Values of elastic constant C11 and density of states near the Fermi level for 7 crystals of two elements. They were calculated in GPAW with PBEsol.

```
crystal             C11 (GPa)  DOS within 0.2 eV of the Fermi level (states/eV per atom)
MoAs (I4_1md)           321.0                                                       0.71
NbMo2 (I4/mmm)          438.4                                                       0.50
YIn (CsCl type)          73.7                                                       0.49
Cd3Pd2 (P-3m1)          138.8                                                       0.38
Al3Ag (Cu3Au type)      152.2                                                       0.34
Li3Ge (Fm-3m)            47.4                                                       0.33
LiAg (CsCl type)         52.4                                                       0.29
```

MoAs has the highest density of states near the Fermi level in the table, 0.71 states/eV per atom. LiAg has the lowest density of states near the Fermi level, 0.29 states/eV per atom. A higher elastic constant C11 mostly goes with a higher density of states near the Fermi level in this table. An example that breaks the trend is Al3Ag, whose elastic constant C11 of 152.2 GPa is higher than the 73.7 GPa of YIn, but whose density of states near the Fermi level of 0.34 states/eV per atom is lower than the 0.49 states/eV per atom of YIn.